Below are 14 crystals that contain platinum with their density of states near the Fermi level, density and volume per atom. All values were calculated with r2SCAN+rVV10 in the unnamed plane-wave code.

| crystal | DOS within 0.2 eV of the Fermi level (states/eV per atom) | density (g/cm³) | volume per atom (Å³) |
|---|---|---|---|
| TaPtTe4 (P2/m) | 0.6 | 8.871 | 27.7 |
| PtMoTe4 (P-6m2) | 0.4 | 8.561 | 25.9 |
| TaPtSe2S2 (C2/m) | 0.5 | 7.633 | 21.7 |
| ScZnPt (Cmcm) | 0.5 | 9.999 | 16.9 |
| Pd3PtSi3Ge (Pm) | 0.3 | 9.249 | 15.1 |
| Al3Pt (Cu3Au type) | 0.4 | 7.779 | 14.7 |
| NiPtGe2 (Pmc2_1) | 0.3 | 11.280 | 14.7 |
| LiPt8 (I4/mmm) | 0.9 | 19.741 | 14.7 |
| NiPtSiGe (P2_1/m) | 0.3 | 10.422 | 14.1 |
| PtRu2 (P-62m) | 1.2 | 15.757 | 14.0 |
| PtRu5 (P-6m2) | 0.9 | 14.155 | 13.7 |
| Fe3Pt (Cu3Au type) | 0.9 | 11.597 | 13.0 |
| MnCo5Pt2 (I4/mmm) | 0.5 | 12.326 | 12.5 |
| Ni3Pt (Cu3Au type) | 1.2 | 13.110 | 11.8 |

Broadly, the larger the volume per atom, the lower the density, though the rule is not strict. The trend breaks down for LiPt8 and Fe3Pt. Although LiPt8 has the larger volume per atom of the two (14.7 Å³ and 13.0 Å³), its density is higher than that of Fe3Pt (19.741 g/cm³ and 11.597 g/cm³).

LiPt8 is the denser of the two even though it has the larger volume per atom. The reason is that its atoms are heavier on average, 174 u against 91 u for Fe3Pt. Of all the crystals here, TaPtTe4 has the largest volume per atom (27.7 Å³) and Ni3Pt the smallest (11.8 Å³).